### Calculated minimum direct gaps for crystals that contain antimony

This table holds calculated values of minimum direct gaps for 8 crystals that contain antimony. The calculations used PW91 and were run in ABINIT 10.8.3. Structures used here come from earlier relaxations with PBEsol. No calculation was needed for the mean atomic mass, which follows from the formula.

```
crystal      structure  mean atomic mass (u)  minimum direct gap (eV)
Li7SbO6             R3                 19.02                    3.905
KSbO3              R-3                 41.77                    3.180
K2NbSbO6         Fm-3m                 38.89                    2.384
KSbO3            Fd-3m                 41.77                    1.823
Al2GaSb3          P3m1                 81.49                    0.492
Al3GaSb4          P3m1                 79.71                    0.450
InAlSb2            R3m                 96.33                    0.418
Al2Ga3Sb4As       Imm2                 82.51                    0.417
```

Li7SbO6 reaches the largest minimum direct gap in the table (3.905 eV), while Al2Ga3Sb4As has the smallest (0.417 eV). Crystals with a larger minimum direct gap mostly have a lower mean atomic mass. An exception appears between KSbO3 (R-3) (minimum direct gap 3.180 eV, mean atomic mass 41.77 u) and K2NbSbO6 (minimum direct gap 2.384 eV, mean atomic mass 38.89 u). The minimum direct gap is larger for KSbO3 (R-3), but its mean atomic mass is higher. Crystals that contain oxygen (4 in the table) reach a mean minimum direct gap of 2.823 eV, compared with 0.444 eV for the rest.